# Table: net spin moment per atom and mean nearest-neighbour distance for films with (110) faces

Here are the calculated net spin moment per atom and mean nearest-neighbour distance for 10 films with (110) faces, obtained with PBE in Quantum ESPRESSO 7.5.

| crystal | crystal structure | film | net moment per atom (μB) | mean nearest-neighbour distance (Å) |
|---|---|---|---|---|
| CoMoSi(110) | half-Heusler | 9.8 Å | 0.000 | 2.33 |
| MnAl2Cu(110) | P4/mmm | 6.0 Å | 0.712 | 2.58 |
| MnPtSb(110) | half-Heusler | 11.0 Å | 1.354 | 2.64 |
| Fe2CoNi(110) | P4/mmm | 8.2 Å | 2.040 | 2.41 |
| NbCrO4(110) | I4_1md | 7.0 Å | 0.500 | 1.91 |
| FeNi(110) | P4/mmm | 7.1 Å | 1.747 | 2.48 |
| Ti5Al3Si2(110) | – | 10 Å, Si at the surface | 0.013 | 2.75 |
| MnCoSb(110) | half-Heusler | 8.2 Å | 1.024 | 2.45 |
| FeRh(110) | CsCl type | 8.5 Å | 2.134 | 2.56 |
| Mn2NiAg(110) | P4/mmm | 6.1 Å | 2.185 | 2.55 |

The mean nearest-neighbour distance is largest for Ti5Al3Si2(110) (2.75 Å) and smallest for NbCrO4(110) (1.91 Å). The mean nearest-neighbour distance does not follow the net spin moment per atom in any clear way in this set.